UPET was used with PET-OMat-S to calculate the Debye temperature, Poisson's ratio, volume per atom and bulk modulus of 15 crystals of space group Pm-3m. The table gives the results.

```
crystal      elastic Debye temperature (K)  Poisson's ratio  volume per atom (Å³)  bulk modulus (GPa)
Li8TeS3                                434             0.19                17.250                  33
Y4PN3                                  521             0.21                16.976                 122
Na4Li8HgPb3                            203             0.23                21.666                  20
La3InC                                 255             0.23                28.798                  53
Ti4CN3                                 891             0.23                 9.748                 265
Ta3MoC4                                557             0.27                11.028                 325
CdSn3Te4                               190             0.27                31.816                  40
VGaCo2                                 477             0.28                12.117                 173
Co3PbN                                 355             0.30                12.188                 145
Ga3AlAs4                               268             0.33                19.300                  68
La3LuS4                                251             0.34                24.075                  80
Hg3PbTe4                               135             0.35                30.878                  42
CoNi3H4                                496             0.37                 6.385                 211
Mn3PdN                                 333             0.38                12.199                 158
Re3SnC                                 284             0.39                14.395                 276
```

In most pairs of crystals, the one with the larger volume per atom has the lower Debye temperature. Y4PN3 is an exception. Its volume per atom is larger than that of Co3PbN, 16.976 Å³ against 12.188 Å³. Yet its Debye temperature is higher, 521 K against 355 K.